Calculated work function and density of states near the Fermi level of films that contain vanadium

This entry collects the work function and density of states near the Fermi level of 10 films that contain vanadium. The values are results of LDA calculations performed with Quantum ESPRESSO. These calculations start from structures that had been relaxed with PBE.

| crystal | crystal structure | film | work function (eV) | DOS within 0.2 eV of the Fermi level (states/eV per atom) |
|---|---|---|---|---|
| Ta2V3B10(11-20) | – | 8 Å, Ta at the surface | 4.91 | 0.26 |
| V2Ni3H5(001) | – | 9 Å, V at the surface | 4.51 | 0.68 |
| VO2(100) | – | 9 Å, O at the surface | 6.08 | 0.53 |
| V2SO3(100) | – | 9 Å, S at the surface | 6.05 | 0.51 |
| NbVBC(110) | – | 8 Å, Nb at the surface | 4.43 | 0.38 |
| V2SeO3(100) | – | 9 Å, Se at the surface | 5.39 | 0.50 |
| VMoN2(10-10) | P-3m1 | 4.9 Å | 4.95 | 0.58 |
| VN(10-10) | NiAs type | 9.5 Å | 4.61 | 0.62 |
| VB2(11-20) | – | 8 Å, V at the surface | 5.49 | 0.36 |
| V2BC(110) | – | 8 Å, V at the surface | 4.89 | 0.44 |

At the upper end of the range in density of states near the Fermi level stands V2Ni3H5(001), with 0.68 states/eV per atom. At the lower end stands Ta2V3B10(11-20), with 0.26 states/eV per atom. Comparison of the density of states near the Fermi level with the work function reveals no consistent tendency in either direction. The mean density of states near the Fermi level is 0.36 states/eV per atom for the 4 crystals that contain boron, as against 0.57 states/eV per atom for the rest of the table.